Calculated density, band gap and lattice parameter c for crystals of space group R-3c

What follows is a table of density, band gap and lattice parameter c for 7 crystals of space group R-3c, computed with LDA in CP2K.

| crystal | density (g/cm³) | band gap (eV) | c (Å) |
|---|---|---|---|
| LaCuO3 | 7.472 | 0.000 | 12.9833 |
| Fe2S3 | 5.358 | 0.000 | 13.6783 |
| In2S3 | 5.022 | 0.349 | 17.4486 |
| ScBSe3 | 4.578 | 0.737 | 19.0562 |
| Sc2O3 | 4.091 | 4.188 | 13.9648 |
| ScBO3 | 3.567 | 4.271 | 15.0254 |
| ScBS3 | 2.780 | 1.124 | 18.2061 |

- If you separate out the 4 crystals that contain scandium, their mean band gap is 2.580 eV, compared with 0.116 eV for the rest.
- As a rough guide, the crystals whose density is higher are mostly the ones whose band gap is smaller.
- An example that does not fit is Sc2O3, whose density of 4.091 g/cm³ is higher than the 2.780 g/cm³ of ScBS3, while its band gap, at 4.188 eV, is larger than the 1.124 eV of ScBS3.